Results for crystals of three elements: net spin moment per atom outside the frozen 4f shells, formation energy and volume per atom

VASP was used with PBE to calculate the net spin moment per atom outside the frozen 4f shells, formation energy and volume per atom of 13 crystals of three elements. The table gives the results. The column of mean atomic mass is not output of the calculations. It is taken from the formula.

| crystal | mean atomic mass (u) | net moment per atom, without frozen 4f (μB) | formation energy (eV/atom) | volume per atom (Å³) |
|---|---|---|---|---|
| HoCoSi (Pnma) | 84.0 | 0.00 | -0.737 | 16.4 |
| Ho2Ni3B6 (Cmmm) | 51.9 | 0.00 | -0.581 | 10.4 |
| Nd3Ni6Si2 (Im-3m) | 76.5 | 0.00 | -0.540 | 16.2 |
| Er5In4Ni2 (Pbam) | 128.5 | 0.00 | -0.533 | 22.9 |
| Tb3Ni7B2 (P6_3/mmc) | 75.8 | 0.00 | -0.498 | 13.3 |
| NdAl8Fe4 (I4/mmm) | 44.9 | 0.43 | -0.404 | 14.9 |
| Dy9Mn7Au14 (I4mm) | 153.5 | 0.56 | -0.320 | 21.2 |
| Tm3Fe11B4 (P6/mmm) | 64.7 | 0.99 | -0.304 | 12.1 |
| Dy11V4Hg9 (Cmmm) | 158.2 | 0.00 | -0.175 | 24.7 |
| DyZn2Fe3 (P6/mmm) | 76.8 | 0.96 | -0.062 | 15.4 |
| DyFeCu12 (Fm-3c) | 70.1 | 0.16 | -0.014 | 13.7 |
| TmCr2Fe10 (Immm) | 64.0 | 1.31 | -0.010 | 12.5 |
| Tb5Fe6Pb18 (F-43m) | 167.6 | 0.26 | 0.010 | 25.3 |

The net spin moment per atom outside the frozen 4f shells tends to follow the formation energy. It is mostly larger where the formation energy is higher. Tb5Fe6Pb18 is an exception. Its formation energy is higher than that of Tm3Fe11B4, 0.010 eV/atom against -0.304 eV/atom. Yet its net spin moment per atom outside the frozen 4f shells is smaller, 0.26 μB against 0.99 μB.

Dy11V4Hg9 and NdAl8Fe4 form another exception. Dy11V4Hg9 has the higher formation energy, -0.175 eV/atom against -0.404 eV/atom. Its net spin moment per atom outside the frozen 4f shells is nonetheless smaller, 0.00 μB against 0.43 μB. 6 crystals in the table contain iron. Their mean net spin moment per atom outside the frozen 4f shells is 0.69 μB. The others average 0.08 μB.